We calculate elastic constant C11, elastic constant C12 and lattice parameter a for 9 crystals of space group F-43m that contain oxygen with PET-MAD-S 1.6, using UPET, and list them below.

| crystal | C11 (GPa) | C12 (GPa) | a (Å) |
|---|---|---|---|
| Zn4WO7 | 177.77 | 142.1 | 8.530 |
| Zn4SO7 | 162.56 | 131.3 | 8.193 |
| Zn4TeO7 | 159.53 | 129.6 | 8.574 |
| Zn4SeO7 | 152.77 | 128.2 | 8.386 |
| SnSiO4 | 137.40 | 114.2 | 8.103 |
| TiSiO4 | 132.41 | 100.8 | 7.882 |
| ZrSiO4 | 120.86 | 97.4 | 8.224 |
| BaHfMoO6 | 390.13 | 80.1 | 8.015 |
| SrHfMoO6 | 418.09 | 72.7 | 7.935 |

A larger lattice parameter a mostly goes with a higher elastic constant C12. Not every pair follows the rule. The lattice parameter a of Zn4SeO7 is larger than that of Zn4SO7, 8.386 Å against 8.193 Å, yet its elastic constant C12, 128.2 GPa, is lower than that of Zn4SO7, 131.3 GPa. Of all entries, Zn4WO7 has the highest elastic constant C12, 142.1 GPa, and SrHfMoO6 the lowest, 72.7 GPa. Averaged over the 4 crystals that contain zinc, the elastic constant C12 is 132.8 GPa. The others average 93.0 GPa.